All longitudinal speed of sound, Poisson's ratio and Debye temperature values in the following table come from rev-vdW-DF2 calculations in CP2K. The table covers 12 crystals that contain niobium.

```
crystal  structure  longitudinal speed of sound (km/s)  Poisson's ratio  elastic Debye temperature (K)
NbB2        P6/mmm                               9.012            0.218                          847.8
NbN         I4_1md                               8.829            0.208                          793.2
TiNbN2      P4/mmm                               8.697            0.267                          747.5
NbN        WC type                               8.664            0.226                          764.5
NbN      NiAs type                               8.319            0.252                          712.8
NbN      rock salt                               7.686            0.322                          593.2
HfNbC2      P4/mmm                               7.273            0.201                          642.1
NbP         I4_1md                               7.234            0.257                          543.1
HfNbCN      P4/mmm                               7.038            0.238                          606.3
NbAs        I4_1md                               5.971            0.270                          424.6
TaNbN       P4/nmm                               5.813            0.312                          429.9
Ta3Nb        Fm-3m                               4.302            0.358                          258.9
```

The Debye temperature ranges from 258.9 K for Ta3Nb up to 847.8 K for NbB2. I see a tendency for longitudinal speed of sound and Debye temperature to go up together, with some exceptions. Not every pair fits. The Debye temperature of TiNbN2 is lower than that of NbN (WC type) (747.5 K against 764.5 K), although the longitudinal speed of sound of TiNbN2 is higher (8.697 km/s against 8.664 km/s). I find a steady decrease in the Debye temperature along NbN (I4_1md) 793.2 K, NbP 543.1 K, NbAs 424.6 K, a series in which just one element moves down a group.